Computed in-plane Young's modulus, band gap and mean nearest-neighbour distance for sheets that contain tungsten

This table covers 6 sheets that contain tungsten. For each crystal it gives the in-plane Young's modulus, band gap and mean nearest-neighbour distance. The values come from calculations with r2SCAN+SOC in the unnamed code.

```
crystal,in-plane Young's modulus (N/m),band gap (eV),mean nearest-neighbour distance (Å)
WSn3SeS7,67.07,0.000,2.486
NbWTe4,70.69,0.000,2.746
WTe2,90.67,0.789,2.728
NbWSe4,100.23,0.000,2.549
WS2,148.01,1.663,2.409
WO2,251.00,1.504,2.035
```

Crystals with a higher in-plane Young's modulus mostly have a larger band gap as well. Compare NbWSe4 with WTe2. NbWSe4 has an in-plane Young's modulus of 100.23 N/m, WTe2 one of 90.67 N/m. Still, NbWSe4 has a smaller band gap, with 0.000 eV against 0.789 eV.